### Calculated degree of spin polarisation near the Fermi level, net spin moment per atom and density of states near the Fermi level for crystals that contain nitrogen

This table gives 9 crystals that contain nitrogen with their degree of spin polarisation near the Fermi level, net spin moment per atom and density of states near the Fermi level, calculated in GPAW with LDA. Mean atomic mass is not a calculated result. It follows from the formula.

<table>
<tr><th>crystal</th><th>degree of spin polarisation (%)</th><th>mean atomic mass (u)</th><th>net moment per atom (μB)</th><th>DOS within 0.2 eV of the Fermi level (states/eV per atom)</th></tr>
<tr><td>Mn3GaN (Pm-3m)</td><td>15</td><td>50</td><td>0.53</td><td>0.67</td></tr>
<tr><td>VCu2BrN2 (P-6m2)</td><td>3</td><td>48</td><td>0.05</td><td>0.83</td></tr>
<tr><td>RbInCuN2 (P-4m2)</td><td>15</td><td>58</td><td>0.18</td><td>0.49</td></tr>
<tr><td>HfTi2CrN4 (P2/m)</td><td>12</td><td>48</td><td>0.14</td><td>0.43</td></tr>
<tr><td>GaCo3N (Pm-3m)</td><td>9</td><td>52</td><td>0.36</td><td>0.90</td></tr>
<tr><td>Mn6ZnAgN2 (P4/mmm)</td><td>16</td><td>53</td><td>0.89</td><td>0.95</td></tr>
<tr><td>TiCrCN (P4/mmm)</td><td>44</td><td>31</td><td>0.40</td><td>0.78</td></tr>
<tr><td>Hf3VN4 (P4/mmm)</td><td>4</td><td>80</td><td>0.02</td><td>0.51</td></tr>
<tr><td>CrN (rock salt)</td><td>16</td><td>33</td><td>0.65</td><td>0.84</td></tr>
</table>

A higher degree of spin polarisation near the Fermi level generally goes with a larger net spin moment per atom here, though not in every case. TiCrCN and Mn6ZnAgN2 go against this: TiCrCN has the higher degree of spin polarisation near the Fermi level (44 % against 16 %) but the smaller net spin moment per atom (0.40 μB against 0.89 μB).